Computed band gap, density, lattice parameter a and formation energy for a set of crystals of space group P2

In this example we consider 7 crystals of space group P2. For each of them the band gap, density, lattice parameter a and formation energy were calculated at the rev-vdW-DF2 level using VASP, and the results are collected in the following table.

```
crystal     band gap (eV)  density (g/cm³)   a (Å)  formation energy (eV/atom)
ZrHfCl8              3.51              3.4  6.1781                      -1.992
ZrHf2TiSe8           0.00              6.5  6.1139                      -1.292
ZrTi2SnS8            0.00              3.7  5.7446                      -1.232
ZrTa2SnS8            0.00              5.3  5.7046                      -1.109
ZrMo2SnS8            0.00              4.5  5.7331                      -0.835
Hg4TeSO8             1.01              7.1  6.4493                      -0.824
ZrPt2SnS8            1.21              5.6  6.0371                      -0.757
```

The lattice parameter a ranges from 5.7046 Å for ZrTa2SnS8 to 6.4493 Å for Hg4TeSO8. Broadly speaking, the band gap increases with the lattice parameter a in this set, so that a larger lattice parameter a generally means a larger band gap.

Not every crystal fits this picture. For ZrHf2TiSe8 the lattice parameter a is 6.1139 Å, which is larger than the 6.0371 Å of ZrPt2SnS8, but for ZrPt2SnS8 the band gap is 1.21 eV, and that of ZrHf2TiSe8, 0.00 eV, is smaller. The 4 crystals that contain tin have a mean lattice parameter a of 5.8049 Å, while the others have a mean of 6.2471 Å.